The values in the following table are electron affinity and minimum direct gap for 11 films that contain aluminium, all computed with r2SCAN in VASP 6.6.1. The crystal structures had been relaxed with PBE before these calculations.

```
crystal           crystal structure    film  electron affinity (eV)  minimum direct gap (eV)
Al5GaSb6(010)                    Cm   6.6 Å                    4.80                      0.4
InAlN2(11-20)                  P3m1  10.0 Å                    4.13                      1.3
AlGa2B2P5(11-20)                R3m   7.2 Å                    4.36                      1.4
Al2CS(11-20)                    R3m   6.9 Å                    3.56                      1.5
AlGaInP3(010)                  Imm2   8.0 Å                    4.08                      1.9
Al2PN(11-20)                   P3m1   5.2 Å                    3.75                      2.0
AlBN2(11-20)                    R3m   7.2 Å                    2.71                      2.4
AlN(11-20)                 wurtzite   4.7 Å                    3.08                      2.5
Al4GaP5(100)                  I-4m2   3.9 Å                    3.69                      2.7
AlH3(010)                      Pnnm   3.7 Å                    2.69                      3.9
Al2O3(110)                     C2/m   5.7 Å                    2.87                      4.7
```

Crystals with a larger electron affinity tend to have a smaller minimum direct gap, though not in every case. For Al2PN(11-20) and Al2CS(11-20) the order is different: Al2PN(11-20) has the larger electron affinity (3.75 eV versus 3.56 eV), while its minimum direct gap (2.0 eV) is larger than that of Al2CS(11-20) (1.5 eV).